# Computed minimum direct gaps of crystals that contain nitrogen

We ran PBE calculations in GPAW on 8 crystals that contain nitrogen, and the table shows the resulting minimum direct gaps. These calculations start from structures that had already been relaxed with PBEsol. The mean atomic mass in the table was not calculated but simply worked out from each formula.

| crystal | structure | mean atomic mass (u) | minimum direct gap (eV) |
|---|---|---|---|
| ZnAl2GeN4 | Pm | 31.00 | 1.57 |
| YGaInN3 | C2/m | 52.58 | 0.92 |
| Sc2AlGaN4 | Pmmm | 30.33 | 0.83 |
| Rb2Ti2Au2PN3 | Fmm2 | 73.36 | 0.87 |
| YAlGaN3 | Imm2 | 37.94 | 1.55 |
| CaScTlN2 | R3m | 63.49 | 2.02 |
| AlIn3N4 | Cm | 53.43 | 0.44 |
| Y2AlInN4 | P2/m | 46.96 | 1.61 |

CaScTlN2 shows the largest minimum direct gap in this set, 2.02 eV, and AlIn3N4 the smallest, 0.44 eV. No clear trend links the minimum direct gap to the mean atomic mass in the data shown here.